Take 7 crystals of space group Immm. Their degree of spin polarisation near the Fermi level, formation energy and density of states near the Fermi level were worked out with PBE in VASP, and that is what the table shows.

```
crystal   degree of spin polarisation (%)  formation energy (eV/atom)  DOS within 0.2 eV of the Fermi level (states/eV per atom)
Nb2VN3                                 27                     -0.9908                                                       0.59
Nb2CrN3                                38                     -0.8166                                                       0.52
Mn2Ni5                                 49                     -0.0234                                                       1.02
Fe3Ni2                                 55                     -0.0095                                                       0.86
FePb2O3                                56                     -0.9578                                                       0.37
Hf2TiSe6                               62                     -0.8613                                                       0.53
Ni2Pd                                  82                      0.0375                                                       1.67
```

There is a tendency here: where the formation energy is higher, the density of states near the Fermi level is usually higher too. An exception is Nb2CrN3: its formation energy is higher than that of Nb2VN3 (-0.8166 eV/atom against -0.9908 eV/atom), yet its density of states near the Fermi level is lower (0.52 states/eV per atom against 0.59 states/eV per atom). The mean formation energy is 0.0015 eV/atom for the 3 crystals that contain nickel and -0.9066 eV/atom for all the rest. Ni2Pd comes out with the highest formation energy in the table, 0.0375 eV/atom, while Nb2VN3 has the lowest, -0.9908 eV/atom.